# Point defects in crystals that contain lithium: maximum atomic spin moment and gap between filled and empty levels

The values of maximum atomic spin moment and gap between filled and empty levels in the table come from PBE0 calculations in VASP 6.6.1 on 10 point defects in crystals that contain lithium. A relaxation with PBE precedes these calculations and fixes the structures.

| crystal | crystal structure | defect | max. spin moment of an atom (μB) | gap between filled and empty levels (eV) |
|---|---|---|---|---|
| Li3As | P6/mmm | As vacancy, cell of 31 atoms | 0.016 | 0.00 |
| Li3Sb | Fm-3m | Sb vacancy, cell of 31 atoms | 0.019 | 0.02 |
| Li3Be4AgP4 | I4mm | P vacancy (site 1 of 3), cell of 23 atoms | 0.110 | 0.00 |
| NaLiC2 | C2 | Ba-doped, cell of 24 atoms | 0.145 | 0.63 |
| LiScCoH5 | P4/nmm | Ti-doped, cell of 32 atoms | 0.444 | 0.00 |
| LiInSnO4 | Pmc2_1 | In vacancy, cell of 27 atoms | 0.505 | 0.00 |
| Li2CuO2 | Immm | 10% F | 0.668 | 1.61 |
| SrLiSbS3 | P2_1/c | Ni-doped, cell of 24 atoms | 0.934 | 2.33 |
| Li4H3BrO3 | P2_1/m | 12.5% Co | 1.865 | 2.73 |
| LiTiFeO4 | Imm2 | O interstitial, cell of 29 atoms | 4.129 | 4.09 |

A larger maximum atomic spin moment tends to go with a larger gap between filled and empty levels in this set. An exception is Ti-doped LiScCoH5, whose maximum atomic spin moment of 0.444 μB is larger than that of the Sb vacancy in Li3Sb (0.019 μB), while its gap between filled and empty levels, 0.00 eV, is smaller than that of the Sb vacancy in Li3Sb, 0.02 eV. Averaged over the 4 crystals that contain oxygen, the gap between filled and empty levels comes to 2.11 eV, against 0.50 eV for the rest.